## Calculated c-axis Drude plasma energy and product of resistivity and mean free path for crystals of space group P-6m2

For 10 crystals of space group P-6m2, the table gives the c-axis Drude plasma energy and product of resistivity and mean free path as calculated with PBEsol in the unnamed code.

```
crystal,c-axis Drude plasma energy (eV),resistivity × mean free path (×10⁻¹⁶ Ω m²)
TaVCN,7.321,9.2
Ag2AuPd,6.495,9.6
Pt3Ir,6.206,4.9
Ag3Ir,5.641,8.5
ZrWGe2,4.747,10.3
TiAl,3.580,9.8
TaVN2,3.332,19.2
SrAlSi,3.304,18.4
TaNbP2,2.603,47.1
VMoN2,1.172,11.8
```

At 7.321 eV, the c-axis Drude plasma energy of TaVCN is the highest in the table. At 1.172 eV, that of VMoN2 is the lowest. C-axis Drude plasma energy and product of resistivity and mean free path mostly run opposite: a higher c-axis Drude plasma energy usually comes with a smaller product of resistivity and mean free path. Not all crystals follow this. TaVCN has a higher c-axis Drude plasma energy than Pt3Ir (7.321 eV against 6.206 eV) but a larger product of resistivity and mean free path (9.2 ×10⁻¹⁶ Ω m² against 4.9 ×10⁻¹⁶ Ω m²).